**Calculated density, density of states near the Fermi level and lattice parameter a, crystals of space group P3m1**

This entry records the density, density of states near the Fermi level and lattice parameter a of 6 crystals of space group P3m1. The values came from PBE+D3(BJ) calculations run in CP2K 2026.2.

| crystal | density (g/cm³) | DOS within 0.2 eV of the Fermi level (states/eV per atom) | a (Å) |
|---|---|---|---|
| GaSbP2 | 4.34 | 0.355 | 3.834 |
| GaSb2AsP2 | 4.54 | 0.251 | 3.880 |
| Cu2AsCl | 5.42 | 0.267 | 3.408 |
| Cu2PI | 5.47 | 0.646 | 3.778 |
| In4Sb3As | 5.54 | 0.041 | 4.555 |
| SiGe4Pb3 | 6.58 | 0.126 | 4.370 |

In most cases, a crystal with a higher density of states near the Fermi level showed a smaller lattice parameter a. One case ran the other way: GaSbP2, with the higher density of states near the Fermi level (0.355 states/eV per atom against 0.267 states/eV per atom for Cu2AsCl), had a lattice parameter a of 3.834 Å, larger than the 3.408 Å of Cu2AsCl. The largest lattice parameter a in the table was found for In4Sb3As, at 4.555 Å. The smallest lattice parameter a was that of Cu2AsCl, at 3.408 Å.